**Crystals with the Heusler structure and their calculated formation energy, lattice parameter a and minimum optical phonon frequency**

Calculations with PET-MAD-S 1.6 in UPET give the formation energy, lattice parameter a and minimum optical phonon frequency for the 9 crystals with the Heusler structure in the table below. Unlike the other columns, the mean atomic mass needs no calculation of this kind, since the formula alone fixes it.

| crystal | formation energy (eV/atom) | a (Å) | min. optical phonon at Γ (cm⁻¹) | mean atomic mass (u) |
|---|---|---|---|---|
| Li2MgIn | -0.27 | 6.67 | 141 | 38.25 |
| TaNbMo2 | -0.15 | 6.45 | 162 | 116.44 |
| Zn2CuAu | -0.17 | 6.09 | 99 | 97.82 |
| Ba2AuP | -1.08 | 7.88 | 66 | 125.65 |
| Li2CuP | -0.31 | 5.79 | -85 | 27.10 |
| Sr2AuP | -1.03 | 7.50 | 75 | 100.80 |
| Li2ZnAl | -0.10 | 6.17 | 134 | 26.56 |
| Ca2AuP | -1.02 | 7.12 | 80 | 77.03 |
| Ca2AgSb | -0.74 | 7.54 | 66 | 77.45 |

The minimum optical phonon frequency ranges from -85 cm⁻¹ for Li2CuP up to 162 cm⁻¹ for TaNbMo2. On the whole, the formation energy is higher where the minimum optical phonon frequency is higher, although this is a tendency and not a strict rule.

Sr2AuP and Li2CuP go against the tendency. Although the minimum optical phonon frequency of Sr2AuP is higher (75 cm⁻¹ versus -85 cm⁻¹), its formation energy is lower than that of Li2CuP (-1.03 eV/atom versus -0.31 eV/atom). If we take the 4 crystals that contain phosphorus, their minimum optical phonon frequency averages 34 cm⁻¹. For the rest of the table the average is 120 cm⁻¹. A clear trend appears in Ca2AuP 80 cm⁻¹, Sr2AuP 75 cm⁻¹, Ba2AuP 66 cm⁻¹: as one element moves down its group, the minimum optical phonon frequency goes down at each step.

In the table of phonon frequencies, a negative value stands for an imaginary frequency. When one appears, the structure is not stable in this form.